# A table of band gap and volume per atom for crystals that contain aluminium

For 12 crystals that contain aluminium, the band gap and volume per atom were calculated with PBEsol. The calculations were done in the unnamed code. The table shows the results. Unlike the other values, the mean atomic mass is not a result of the calculations. It is taken from the formula.

| crystal | mean atomic mass (u) | band gap (eV) | volume per atom (Å³) |
|---|---|---|---|
| AlAu (P4/nmm) | 112.0 | 0.0 | 16.510 |
| Al6NiCuPt2 (P3m1) | 67.4 | 0.0 | 15.022 |
| Al2SbAs (P4/mmm) | 62.7 | 0.0 | 20.689 |
| HfNbAlN3 (P-3m1) | 56.7 | 0.0 | 10.169 |
| HfNbAlN3 (P3m1) | 56.7 | 0.0 | 10.232 |
| AlAs (zinc blende) | 51.0 | 1.3 | 22.842 |
| AlAs (Cmcm) | 51.0 | 0.0 | 18.037 |
| Mn3Al (P6_3/mmc) | 47.9 | 0.0 | 11.452 |
| Al2AsP (P-6m2) | 40.0 | 0.0 | 16.910 |
| Al2AsP (P-3m1) | 40.0 | 0.0 | 16.909 |
| AlP (P6_3/mmc) | 29.0 | 0.0 | 19.398 |
| Sc2AlN3 (I4/mmm) | 26.5 | 0.2 | 10.341 |

I could not find a clear trend between the volume per atom and the band gap in this table. The table spans values of the volume per atom from 10.169 Å³ to 22.842 Å³. The top value is found for AlAs (zinc blende). The bottom value is found for HfNbAlN3 (P-3m1). The 3 crystals that contain nitrogen have a mean volume per atom of 10.247 Å³. The other crystals have a mean volume per atom of 17.530 Å³.

We should keep one limit in mind. These calculations cannot tell whether each crystal can actually be made. Some are only known on paper.